Calculated mean nearest-neighbour distance and formation energy for crystals of space group Pmma

This page collects calculated values of mean nearest-neighbour distance and formation energy for 12 crystals of space group Pmma. All calculations were carried out in VASP 6.6.1 with PBEsol.

```
crystal,mean nearest-neighbour distance (Å),formation energy (eV/atom)
NbAg,2.7352,0.24
Ni2PtRu3,2.5741,0.16
TiIn,2.8698,-0.15
InAg3O2,2.1037,-0.17
TiNbCo4,2.4482,-0.27
TaPt,2.7757,-0.65
BaSrRu2O6,2.1000,-1.86
LaTiNO2,2.0690,-2.81
TiTaO4,1.8794,-2.81
TaNbO4F2,1.9533,-2.86
CaHfAl2O6,1.9348,-3.23
NaLaZr2O6,2.1486,-3.29
```

The mean nearest-neighbour distance is largest for TiIn and smallest for TiTaO4, with values of 2.8698 Å and 1.8794 Å respectively. A higher formation energy usually goes with a larger mean nearest-neighbour distance in this table.

A case that does not fit is the comparison of TiTaO4 (formation energy -2.81 eV/atom, mean nearest-neighbour distance 1.8794 Å) with NaLaZr2O6 (formation energy -3.29 eV/atom, mean nearest-neighbour distance 2.1486 Å), where the higher formation energy is accompanied by a smaller mean nearest-neighbour distance. A second departure is seen for NbAg relative to TiIn: the formation energy of NbAg is higher, 0.24 eV/atom versus -0.15 eV/atom, whereas its mean nearest-neighbour distance is smaller, 2.7352 Å versus 2.8698 Å. Not every crystal considered here is necessarily one that can be made, and calculations of this kind do not settle the question. Some exist only on paper.